Calculated maximum atomic spin moments of crystals of space group Cmmm

Using VASP with PBE, we calculated the maximum atomic spin moments of 10 crystals of space group Cmmm. Here are the numbers. The geometries come from an earlier relaxation with PBEsol. Unlike the other columns, the mean atomic mass is simply worked out from the formula.

| crystal | max. spin moment of an atom (μB) | mean atomic mass (u) |
|---|---|---|
| NbFeO4 | 3.92 | 35.46 |
| FeCuF4 | 3.92 | 32.56 |
| AlFeCo2 | 2.74 | 50.17 |
| Mn2Co2N | 2.40 | 48.35 |
| Fe6Ni3IrRu2 | 2.30 | 75.46 |
| Fe2Ni2N | 2.18 | 48.62 |
| FeCuH4 | 1.81 | 20.57 |
| YCoNi4 | 1.38 | 63.77 |
| Zr3VN4 | 1.26 | 47.58 |
| VSnS4 | 1.13 | 49.65 |

- In this table there is no clear relation between the mean atomic mass and the maximum atomic spin moment.
- The 6 crystals that contain iron have a mean maximum atomic spin moment of 2.81 μB, compared with 1.54 μB for the others.
- The mean atomic mass barely differs between AlFeCo2 (50.17 u) and VSnS4 (49.65 u), yet the maximum atomic spin moment is 2.74 μB for the first and 1.13 μB for the second.